For each of 6 films that contain oxygen, the file records the maximum atomic spin moment and surface energy as calculated with PBEsol using VASP 6.6.1.

| crystal | crystal structure | film | max. spin moment of an atom (μB) | surface energy (J/m²) |
|---|---|---|---|---|
| TiVO4(010) | Cmmm | 6.5 Å | 0.97 | 0.3 |
| HfVO4(010) | Cmmm | 13.2 Å | 1.13 | 0.7 |
| NaCoO2(010) | Pmmn | 8.6 Å | 1.39 | 0.0 |
| CrO2(100) | P4_2/mnm | 4.4 Å | 2.03 | 1.1 |
| Ba2CoAg2Se2O2(100) | I4/mmm | 6.0 Å | 2.30 | 0.8 |
| EuO(110) | rock salt | 3.5 Å | 6.52 | 0.9 |

On the whole, surface energy and maximum atomic spin moment rise together: where the surface energy is higher, the maximum atomic spin moment tends to be larger as well. TiVO4(010) and NaCoO2(010) go against this tendency. The surface energy of TiVO4(010) is higher (0.3 J/m² compared with 0.0 J/m²), but its maximum atomic spin moment, at 0.97 μB, is smaller than the 1.39 μB of NaCoO2(010).